**Calculated elastic constant C12 and lattice parameter a of crystals of space group P-3m1**

The elastic constant C12 and lattice parameter a of 14 crystals of space group P-3m1 are listed in the table below. All values were calculated with LDA in CP2K.

| crystal | C12 (GPa) | a (Å) |
|---|---|---|
| ScGa2InO6 | 166 | 3.29 |
| Ga2InBiO6 | 142 | 3.41 |
| Y2InN3 | 112 | 3.38 |
| ZnNiSn2 | 78 | 4.13 |
| CdH2O2 | 67 | 3.48 |
| GeSeS | 55 | 3.46 |
| SiGe | 51 | 3.86 |
| In2S3 | 43 | 3.76 |
| GeSnTe4 | 40 | 4.23 |
| Pb6SeS5 | 32 | 4.13 |
| ZrTiSe2S2 | 28 | 3.52 |
| GeBi2Sb2Te7 | 20 | 4.29 |
| Y2Ge2Te5 | 19 | 4.22 |
| KTlBr2 | 19 | 4.44 |

- The 3 crystals that contain oxygen have a mean elastic constant C12 of 125 GPa, compared with 45 GPa for the remaining crystals.
- An inverse relation between lattice parameter a and elastic constant C12 is seen: the crystals with a larger lattice parameter a mostly show a lower elastic constant C12.
- The tendency does not hold for ZnNiSn2 and ZrTiSe2S2. With a lattice parameter a of 4.13 Å, ZnNiSn2 exceeds ZrTiSe2S2 (3.52 Å), but its elastic constant C12, 78 GPa, is higher than that of ZrTiSe2S2, 28 GPa.